Crystals of space group P2/m: density and mean nearest-neighbour distance

Calculations with PET-OMAD-S, performed in UPET, provide the density and mean nearest-neighbour distance of 15 crystals of space group P2/m, which are shown in the table.

```
crystal     density (g/cm³)  mean nearest-neighbour distance (Å)
Ga2AsP                 4.73                                 2.36
AlCu7                  8.37                                 2.52
Nb3MoSi8               5.86                                 2.64
Y6ScInN8               6.12                                 2.37
TaNbO5                 4.79                                 1.85
NbVMo2O8               6.01                                 1.95
Pb8Se5S3               8.13                                 3.00
TiZnTe4                6.45                                 2.72
GaInTl2Se4             7.51                                 2.80
Pb3TeSe2               8.33                                 3.08
Y2AlGaN4               5.97                                 2.20
Ta5Nb                 15.64                                 2.82
Al2CuAg                6.35                                 2.67
Ti3NbO8                4.73                                 1.96
TaNbW2                16.12                                 2.77
```

As a rule, though not without exceptions, the crystals whose mean nearest-neighbour distance is larger are also those whose density is higher. The comparison of Ga2AsP with NbVMo2O8 runs against this pattern. Although Ga2AsP has a larger mean nearest-neighbour distance (2.36 Å versus 1.95 Å), its density of 4.73 g/cm³ is lower than that of NbVMo2O8 (6.01 g/cm³). Of the crystals listed, 3 contain tantalum. Their mean density is 12.18 g/cm³, while the mean for all others is 6.55 g/cm³. Although GaInTl2Se4 and Ta5Nb are almost equal in mean nearest-neighbour distance, at 2.80 Å and 2.82 Å, their density differs markedly: 7.51 g/cm³ against 15.64 g/cm³.